This table holds calculated values of maximum shift of a host atom and density of states near the Fermi level for 10 point defects in crystals that contain tin. The calculations used r2SCAN+rVV10 and were run in the unnamed code.

```
crystal	crystal structure	defect	max. shift of a host atom (Å)	DOS within 0.4 eV of the Fermi level (states/eV per atom)
CuPd2Sn	Pmmm	H interstitial, cell of 33 atoms	0.02	0.42
CuAu5Sn6	P-3m1	Sn vacancy (site 1 of 3), cell of 35 atoms	0.10	0.34
TaSn2	I4/mcm	Ta-on-Sn antisite, cell of 24 atoms	0.24	0.45
Ni4CuAuSn2	R-3m	Ni-on-Sn antisite, cell of 32 atoms	0.26	0.64
Sn2TeSeS2	P3m1	H interstitial, cell of 37 atoms	0.29	0.22
Sn3Te4	R-3m	Te interstitial, cell of 29 atoms	0.32	0.42
MoSnSe2S2	P3m1	Se-on-Sn antisite (next to 6 Se), cell of 36 atoms	0.35	0.17
Si2GeSnC2	P3m1	Ge vacancy (site 1 of 2), cell of 47 atoms	0.48	0.09
GeSn5C4	R3m	C vacancy (site 1 of 4), cell of 29 atoms	1.29	0.18
Si3Ge4Sn	P3m1	Sn interstitial, cell of 33 atoms	1.82	0.12
```

The table shows a tendency for the maximum shift of a host atom to drop as the density of states near the Fermi level rises. Compare the Ni-on-Sn antisite in Ni4CuAuSn2 and the H interstitial in CuPd2Sn: the density of states near the Fermi level is 0.64 states/eV per atom for the Ni-on-Sn antisite in Ni4CuAuSn2 and 0.42 states/eV per atom for the H interstitial in CuPd2Sn, while the maximum shift of a host atom is 0.26 Å and 0.02 Å. Against the tendency, the maximum shift of a host atom of the Ni-on-Sn antisite in Ni4CuAuSn2 is larger. Averaged over the 3 crystals that contain germanium, the maximum shift of a host atom is 1.20 Å. The remaining crystals average 0.23 Å.